Density of states near the Fermi level, mean nearest-neighbour distance and maximum zone-centre phonon frequency without LO shift of crystals of two elements

The table lists the density of states near the Fermi level, mean nearest-neighbour distance and maximum zone-centre phonon frequency without LO shift of 14 crystals of two elements. All values were calculated with MS2 in VASP.

| crystal | structure | DOS within 0.2 eV of the Fermi level (states/eV per atom) | mean nearest-neighbour distance (Å) | max. phonon at Γ, no LO shift (cm⁻¹) |
|---|---|---|---|---|
| WB2 | P6/mmm | 0.5 | 1.954 | 898.93 |
| MgB2 | P6/mmm | 0.2 | 2.008 | 726.87 |
| TaC | rock salt | 0.3 | 2.224 | 558.69 |
| VC | rock salt | 0.5 | 2.071 | 548.40 |
| HfN | rock salt | 0.3 | 2.248 | 510.32 |
| TiAl | P4/mmm | 0.8 | 2.801 | 307.32 |
| TaP | rock salt | 0.6 | 2.514 | 264.43 |
| LaS | rock salt | 0.5 | 2.927 | 262.94 |
| TiIn | P4/mmm | 0.7 | 2.960 | 256.96 |
| LaSe | rock salt | 0.6 | 3.032 | 183.84 |
| AlAs | rock salt | 0.4 | 2.619 | 168.36 |
| GaAs | rock salt | 0.5 | 2.636 | 161.49 |
| LaTe | rock salt | 0.6 | 3.214 | 153.06 |
| InAs | rock salt | 0.5 | 2.825 | 113.50 |

In most cases, a larger mean nearest-neighbour distance goes with a lower maximum zone-centre phonon frequency without LO shift. There may be exceptions. LaS does not fit the trend when compared with AlAs. It has the larger mean nearest-neighbour distance of the two (2.927 Å and 2.619 Å). However, its maximum zone-centre phonon frequency without LO shift is higher (262.94 cm⁻¹ and 168.36 cm⁻¹). Of all the crystals, WB2 has the highest maximum zone-centre phonon frequency without LO shift (898.93 cm⁻¹). InAs has the lowest maximum zone-centre phonon frequency without LO shift (113.50 cm⁻¹). We can follow one element down its group: AlAs 168.36 cm⁻¹, GaAs 161.49 cm⁻¹, InAs 113.50 cm⁻¹. The maximum zone-centre phonon frequency without LO shift drops from each crystal to the next. We split the table into two groups. The 3 crystals that contain arsenic have a mean maximum zone-centre phonon frequency without LO shift of 147.78 cm⁻¹. The others average 424.71 cm⁻¹.